Crystals that contain calcium: volume per atom and band gap

The table lists 13 crystals that contain calcium with their volume per atom and band gap, calculated with AM05 in VASP.

| crystal | structure | volume per atom (Å³) | band gap (eV) |
|---|---|---|---|
| CaGe2 | R-3m | 23.644 | 0.00 |
| Ca6PbBiN2 | Fm-3m | 23.079 | 0.00 |
| Ca3SbN | Pm-3m | 22.349 | 0.29 |
| CaSi2 | R-3m | 21.918 | 0.00 |
| CaAgP | P-62m | 19.147 | 0.00 |
| CaPd2Si2 | I4/mmm | 17.000 | 0.00 |
| CaC2 | I4/mmm | 15.678 | 1.15 |
| CaCN2 | R-3m | 14.469 | 3.68 |
| CaZrO3 | P4mm | 14.123 | 3.45 |
| SrCaHf2O6 | P4/mmm | 13.604 | 3.67 |
| CaF2 | fluorite | 13.455 | 7.38 |
| Ca2ZrTaO6 | P4/mmm | 13.226 | 0.00 |
| Ca3MgF8 | Pm-3m | 12.608 | 6.56 |

A tendency is seen for the band gap to be smaller in crystals whose volume per atom is larger. CaC2 and Ca2ZrTaO6 run against this. CaC2 has the larger volume per atom (15.678 Å³ against 13.226 Å³), but its band gap, 1.15 eV, is larger than the 0.00 eV of Ca2ZrTaO6. The volume per atom of SrCaHf2O6 (13.604 Å³) is close to that of CaF2 (13.455 Å³). Their band gaps, 3.67 eV and 7.38 eV, differ clearly.